Electron affinity and energy above the bulk of sheets that contain germanium

Here 7 sheets that contain germanium are set side by side by their electron affinity and energy above the bulk. Every value was computed with LDA using SIESTA.

| crystal | form | electron affinity (eV) | energy above the bulk (J/m²) |
|---|---|---|---|
| GeSnSe4 | 3 layers | 5.766 | 0.31 |
| GeSnSe2S2 | single layer | 5.741 | 0.25 |
| Ge2Bi2Se5 | 2 layers | 5.059 | 0.35 |
| Cr2SiGeTe6 | single layer | 4.852 | 0.25 |
| GeSnBi4Te8 | single layer | 4.469 | 0.34 |
| GaGeTe | single layer | 4.051 | 0.21 |
| GeAs | single layer | 3.819 | 0.42 |

Knowing the electron affinity of a crystal here says little about its energy above the bulk, as the two do not follow each other in any clear way. The 3 crystals in the table that contain tellurium have a mean energy above the bulk of 0.27 J/m², compared with 0.33 J/m² for the rest. Of all the crystals listed, GeAs has the highest energy above the bulk, namely 0.42 J/m², and GaGeTe the lowest, namely 0.21 J/m².